Results for crystals of space group Amm2 that contain oxygen: volume per atom, band gap and density

The table below covers 13 crystals of space group Amm2 that contain oxygen. Its columns give the volume per atom, band gap and density. None of these values was measured. They come from LDA calculations in VASP.

| crystal | volume per atom (Å³) | band gap (eV) | density (g/cm³) |
|---|---|---|---|
| Hf3VO8 | 10.12 | 0.00 | 9.8 |
| CaTaNb2O6 | 12.11 | 0.00 | 6.9 |
| VSbO5 | 12.39 | 0.28 | 4.8 |
| MgZnCd2O4 | 13.43 | 0.39 | 5.8 |
| YAuS2O8 | 13.60 | 1.55 | 4.9 |
| TaNbO5 | 13.55 | 1.61 | 6.2 |
| BaCaTi2O6 | 11.78 | 1.98 | 5.2 |
| YCuS2O8 | 12.49 | 2.11 | 3.8 |
| YAgS2O8 | 11.98 | 2.70 | 4.5 |
| ZrHf2TiO8 | 10.34 | 2.71 | 8.4 |
| Hf3TiO8 | 10.26 | 2.72 | 9.6 |
| NbInPb2O6 | 13.87 | 2.85 | 8.6 |
| SrHf2SnO6 | 13.58 | 3.36 | 8.1 |

Sort the crystals by the volume per atom, and the band gap shows no clear pattern. In the series YCuS2O8 2.11 eV, YAgS2O8 2.70 eV, YAuS2O8 1.55 eV, one element moves down its group. The band gap goes up at some steps and down at others. A similar volume per atom does not mean a similar band gap. CaTaNb2O6 and YAgS2O8 show this: 12.11 Å³ and 11.98 Å³ for the volume per atom, but 0.00 eV and 2.70 eV for the band gap.